### Crystals of space group Cm: refractive index, effective hole mass and static permittivity

The data set contains 6 crystals of space group Cm. For each, the refractive index, effective hole mass and static permittivity were calculated with PBE, using VASP 6.6.1.

| crystal | long-wavelength refractive index | hole mass (mₑ) | static relative permittivity |
|---|---|---|---|
| ScAlGaInO6 | 2.0 | 1.9 | 14 |
| Al8AsP7 | 2.9 | 0.3 | 11 |
| Y2HfTiO7 | 2.0 | 1.6 | 12 |
| TaNbO5 | 2.0 | 1.3 | 23 |
| Zn3CdSeS3 | 2.5 | 0.4 | 10 |
| AlBN2 | 2.3 | 0.8 | 11 |

As a tendency, the refractive index is lower for crystals whose effective hole mass is larger. Values of the effective hole mass lie between 0.3 mₑ, for Al8AsP7, and 1.9 mₑ, for ScAlGaInO6.